**Calculated band gaps for crystals of space group Pc**

Using GPAW with LDA, the band gaps were calculated for 7 crystals of space group Pc. The table shows the results. Before these calculations, the structures had been relaxed with another method, PBEsol. The mean atomic mass is not a result of the calculations. It follows directly from the formula.

```
crystal   band gap (eV)  mean atomic mass (u)
HfGeO4              3.6                    53
TaAsO4              2.6                    53
Nb2AsPO8            2.1                    35
Ga4As3P             0.6                    67
HfSnS4              0.3                    71
ZrHfSe4             0.2                    98
HfVSe4              0.0                    91
```

On the whole, the mean atomic mass is lower where the band gap is larger. Against this tendency, HfGeO4 has a larger band gap than Nb2AsPO8 (3.6 eV against 2.1 eV) and still a higher mean atomic mass (53 u against 35 u).

Averaged over the 3 crystals that contain oxygen, the band gap is 2.8 eV, compared with 0.3 eV for the rest. The band gap ranges from 0.0 eV for HfVSe4 to 3.6 eV for HfGeO4.